# Overview of the formation energy and mean nearest-neighbour distance of crystals that contain molybdenum

Using SIESTA with LDA, I obtained the formation energy and mean nearest-neighbour distance of 11 crystals that contain molybdenum, listed in the table below. I derived the mean atomic mass from the chemical formula, not from the calculations.

| crystal | structure | formation energy (eV/atom) | mean nearest-neighbour distance (Å) | mean atomic mass (u) |
|---|---|---|---|---|
| VWMo2SeO7 | Cm | −2.144 | 2.02 | 51 |
| Mo3SnS8 | P-6m2 | −0.872 | 2.44 | 55 |
| VReMo2S8 | Pmm2 | −1.054 | 2.36 | 57 |
| Mo6SnS8 | R-3 | −0.912 | 2.41 | 63 |
| WMoSi4 | Cmmm | −0.513 | 2.58 | 65 |
| Mo2Se3S | C2/m | −0.812 | 2.46 | 77 |
| Nb2W3Mo3 | R-3m | −0.072 | 2.73 | 128 |
| TaMo | P4/nmm | −0.144 | 2.73 | 138 |
| IrMo | WC type | −0.230 | 2.71 | 144 |
| TaW2Mo2 | I4/mmm | −0.085 | 2.71 | 148 |
| W3Mo | Cu3Au type | 0.485 | 2.80 | 162 |

The mean nearest-neighbour distance ranges from 2.02 Å for VWMo2SeO7 to 2.80 Å for W3Mo. As a rule, though with some exceptions, I find a larger mean nearest-neighbour distance for crystals whose formation energy is higher. This does not hold for TaW2Mo2 and TaMo. Although the formation energy of TaW2Mo2 is higher (−0.085 eV/atom compared with −0.144 eV/atom), its mean nearest-neighbour distance of 2.71 Å is smaller than the 2.73 Å of TaMo.